### Band gap, volume per atom and density of states near the Fermi level computed for crystals of space group I4/mmm that contain oxygen

Listed below are the band gap, volume per atom and density of states near the Fermi level of 16 crystals of space group I4/mmm that contain oxygen, as calculated using PBEsol and the Quantum ESPRESSO 7.5 code.

| crystal | band gap (eV) | volume per atom (Å³) | DOS within 0.2 eV of the Fermi level (states/eV per atom) |
|---|---|---|---|
| Sr2Ti2Sb2OF2 | 0.0 | 19.10 | 0.4 |
| Ca2CuCl2O2 | 0.0 | 15.56 | 0.1 |
| V2O5 | 0.0 | 15.12 | 0.3 |
| Ca2Fe2S2OF2 | 0.0 | 13.89 | 0.5 |
| AgPt2BiO4 | 0.0 | 13.66 | 1.0 |
| Sr2IrO4 | 0.0 | 13.61 | 0.5 |
| Sr2RuO4 | 0.0 | 13.30 | 0.5 |
| Sr2CuO4 | 0.0 | 12.77 | 0.6 |
| Al2SeO2 | 0.0 | 12.28 | 0.1 |
| Zn2SnO3 | 0.0 | 12.18 | 0.1 |
| Zr2TiN2O | 0.0 | 11.10 | 0.5 |
| Zn2CdO3 | 0.0 | 10.96 | 0.0 |
| Hf2TiN2O | 0.0 | 10.80 | 0.5 |
| HfTa2O6 | 0.0 | 10.29 | 1.0 |
| Mg4CuO5 | 0.0 | 9.32 | 0.3 |
| Mg3Cu2O5 | 0.0 | 9.26 | 0.3 |

In the present data, the density of states near the Fermi level gives no reliable indication of the volume per atom. Of all entries, Sr2Ti2Sb2OF2 shows the largest volume per atom, 19.10 Å³, and Mg3Cu2O5 the smallest, 9.26 Å³. Separating the 4 crystals that contain strontium from the others gives mean values of the volume per atom of 14.70 Å³ and 12.04 Å³, respectively.

Compared with measured band gaps, those obtained with PBEsol are generally too small.